Crystals of space group P3m1: minimum direct gaps

Listed below are 8 crystals of space group P3m1 together with their minimum direct gaps. The values come from G0W0@LDA calculations performed in ABINIT. All calculations start from structures relaxed with LDA. The mean atomic mass given in the table is derived from the composition alone.

```
crystal	mean atomic mass (u)	minimum direct gap (eV)
Al2InP3	44	2.70
Zn2TeSe	84	1.30
Al2AsP	40	2.54
Cd3Te2Se	112	0.95
Al2InAs3	66	1.38
Al2InSb3	89	1.18
YScAlN3	34	2.37
Zn3Te2Se	88	1.38
```

The minimum direct gap is largest for Al2InP3 and smallest for Cd3Te2Se, with values of 2.70 eV and 0.95 eV respectively. Taken as a whole, the entries with a higher mean atomic mass show a smaller minimum direct gap in most cases. One departure concerns Al2InP3 and YScAlN3. The mean atomic mass is 44 u for Al2InP3 and 34 u for YScAlN3, while the minimum direct gap is 2.70 eV and 2.37 eV respectively, so the minimum direct gap of Al2InP3 is larger despite the higher mean atomic mass.